### Table of density and volume per atom for crystals that contain strontium

This report covers 11 crystals that contain strontium. For each of them I calculated the density and volume per atom with PBEsol in GPAW, and the table gives the values.

| crystal | structure | density (g/cm³) | volume per atom (Å³) |
|---|---|---|---|
| Sr2NbPTe6 | P-3m1 | 5.98 | 29.589 |
| SrTiGa4 | P6/mmm | 5.67 | 20.236 |
| Sr3AlN3 | P6_3/m | 4.18 | 18.826 |
| SrTiRu6Si4 | P6/mmm | 7.56 | 15.633 |
| Sr3Sc2ZrO9 | P-3m1 | 4.73 | 13.768 |
| Sr2HfTiO6 | Fm-3m | 6.43 | 12.845 |
| Sr3ZrTi2O9 | P-3m1 | 5.24 | 12.540 |
| Sr2NbAlO6 | P4/mmm | 5.49 | 11.839 |
| Sr2MgB2O6 | C2/m | 4.26 | 11.226 |
| Sr2VNiO6 | P4/mmm | 5.77 | 10.964 |
| SrNbAl2O6 | I-42m | 5.48 | 10.011 |

Of the crystals in the table, Sr2NbPTe6 has the largest volume per atom (29.589 Å³) and SrNbAl2O6 the smallest volume per atom (10.011 Å³). As far as these results go, there is no clear link between density and volume per atom. I compute density as the mean atomic mass in u divided by the volume per atom in Å³, and multiply by 1.6605 to get g/cm³. SrTiGa4 and Sr2VNiO6 have nearly the same density (5.67 g/cm³ and 5.77 g/cm³), yet their volume per atom differs clearly, at 20.236 Å³ against 10.964 Å³. Among the crystals that contain oxygen, 7 in all, the volume per atom averages 11.885 Å³, against 21.071 Å³ for the others.